Listed are 16 crystals that contain silicon with their effective hole masses, as calculated with GFN1-xTB in tblite. A note on structures. These were relaxed with PBE before the calculations here. The mean atomic mass comes straight from the formula. It is not an output of the calculations.

```
crystal  structure  hole mass (mₑ)  mean atomic mass (u)
Si3N4         P31c             2.4                 20.04
SiC         P6_3mc             0.9                 20.05
SiC            R3m             0.9                 20.05
TiSi4C5        R3m             1.4                 22.03
Si4GeC5        R3m             0.8                 24.50
ZrSi6C7        R3m             1.4                 24.56
Si7SnC8       P3m1             1.7                 25.71
Si7SnC8         Cm             1.3                 25.71
Si6SnC7        R3m             1.7                 26.52
Si6SnC7      I-4m2             1.0                 26.52
Si5SnC6       P3m1             1.6                 27.60
Si4SnC5        R3m             1.5                 29.11
Si7PbC8       P3m1             1.6                 31.24
Si9Ge          R3m             0.3                 32.54
Si6PbC7        R3m             1.6                 32.84
Si13Ge3         Pm             0.3                 36.44
```

In this table, knowing the effective hole mass of a crystal tells you little about its mean atomic mass. The two are not clearly linked. Compare two groups. Group one: the 3 crystals that contain germanium, with a mean effective hole mass of 0.5 mₑ. Group two: the rest, with 1.5 mₑ.